Films with (001) faces that contain oxygen compared by ionisation energy and band gap

Here we collect calculated values of the ionisation energy and band gap for 12 films with (001) faces that contain oxygen. Every value comes from LDA calculations run in VASP. Note for reference: the atomic positions and cells were relaxed with PBE before these calculations were run.

```json
[
  {"crystal": "BaO2(001)", "crystal structure": "I4/mmm", "film": "6.9 Å", "ionisation energy (eV)": 4.7, "band gap (eV)": 2.4},
  {"crystal": "La4Y2O9(001)", "crystal structure": "C2/m", "film": "8.8 Å", "ionisation energy (eV)": 5.3, "band gap (eV)": 3.5},
  {"crystal": "ZrHfO4(001)", "crystal structure": "P2_1/c", "film": "10.8 Å", "ionisation energy (eV)": 6.9, "band gap (eV)": 3.4},
  {"crystal": "HfTiO4(001)", "crystal structure": "P2_1/c", "film": "10.4 Å", "ionisation energy (eV)": 6.9, "band gap (eV)": 2.5},
  {"crystal": "Ga2O3(001)", "crystal structure": "C2/m", "film": "11.4 Å", "ionisation energy (eV)": 7.1, "band gap (eV)": 0.9},
  {"crystal": "ScTaO4(001)", "crystal structure": "P2/c", "film": "5.1 Å", "ionisation energy (eV)": 7.2, "band gap (eV)": 2.8},
  {"crystal": "LaNbO4(001)", "crystal structure": "I4_1/a", "film": "8.8 Å", "ionisation energy (eV)": 7.2, "band gap (eV)": 3.8},
  {"crystal": "TiO2(001)", "crystal structure": "C2/m", "film": "19.0 Å", "ionisation energy (eV)": 7.3, "band gap (eV)": 2.4},
  {"crystal": "MgGeO3(001)", "crystal structure": "C2/m", "film": "11.8 Å", "ionisation energy (eV)": 7.3, "band gap (eV)": 2.4},
  {"crystal": "ZrO2(001)", "crystal structure": "P2_1/c", "film": "10.6 Å", "ionisation energy (eV)": 7.5, "band gap (eV)": 3.8},
  {"crystal": "ZrGeO4(001)", "crystal structure": "I4_1/a", "film": "10.7 Å", "ionisation energy (eV)": 7.8, "band gap (eV)": 3.5},
  {"crystal": "SiGeO4(001)", "crystal structure": "P2_1", "film": "21.4 Å", "ionisation energy (eV)": 8.3, "band gap (eV)": 2.4}
]
```

The highest ionisation energy in the table belongs to SiGeO4(001), at 8.3 eV, and the lowest to BaO2(001), at 4.7 eV. The band gap and the ionisation energy show no obvious connection across these crystals. Of the crystals in the table, 3 contain germanium. Their ionisation energy averages 7.8 eV, against 6.7 eV for the others.